Table of crystals of space group P3m1 with their computed bulk modulus, elastic constant C33 and maximum zone-centre phonon frequency without LO shift

What you see in the table are the bulk modulus, elastic constant C33 and maximum zone-centre phonon frequency without LO shift of 9 crystals of space group P3m1, calculated with PET-MAD-S 1.6 using UPET 0.3.1.

| crystal | bulk modulus (GPa) | C33 (GPa) | max. phonon at Γ, no LO shift (cm⁻¹) |
|---|---|---|---|
| CdHg2Te2Se | 40 | 68.55 | 165 |
| Zn3HgTe2S2 | 54 | 107.85 | 317 |
| InBP2 | 89 | 254.13 | 708 |
| Ge2Sn9C | 48 | 94.23 | 549 |
| AlIn2Bi3 | 38 | 73.60 | 280 |
| YScGaN3 | 187 | 376.02 | 665 |
| Cd4HgTe5 | 38 | 66.47 | 159 |
| VGe2B | 79 | 160.43 | 477 |
| Cd2AsCl | 32 | 31.09 | 222 |

Of all the crystals here, YScGaN3 has the highest bulk modulus, at 187 GPa, and Cd2AsCl has the lowest, at 32 GPa. Roughly speaking, the crystals that have the higher elastic constant C33 are also the ones with the higher bulk modulus, though there are exceptions.

Not every pair fits. For AlIn2Bi3 the elastic constant C33 is 73.60 GPa and for CdHg2Te2Se it is 68.55 GPa, so AlIn2Bi3 is ahead there. Its bulk modulus, however, is lower: 38 GPa for AlIn2Bi3, 40 GPa for CdHg2Te2Se. If we split the table, the 3 crystals that contain cadmium average 37 GPa in bulk modulus, and the others average 82 GPa.